Table of mean nearest-neighbour distance and band gap: sheets that contain bismuth

This table covers 11 sheets that contain bismuth. Their mean nearest-neighbour distance and band gap come from PBE calculations run in the unnamed plane-wave code.

```
crystal       mean nearest-neighbour distance (Å)  band gap (eV)
BaCaBi2S4F2                                2.5444           0.91
AgBiP2Te6                                  2.5544           0.69
Bi3SbS6                                    2.6168           1.13
Bi2Sb2TeSeS4                               2.7510           0.74
GeBiSbSe4                                  2.8121           0.00
GaSnBiSe4                                  2.8182           0.34
Bi2Sb2Te3S3                                2.8277           0.67
VBiTe3                                     2.8867           0.00
Bi2Sb2Te5S                                 2.9505           0.77
ScBiTe3                                    2.9819           1.34
Bi2Sb2Te5Se                                3.0535           0.66
```

Across the table, the band gap says little about the mean nearest-neighbour distance.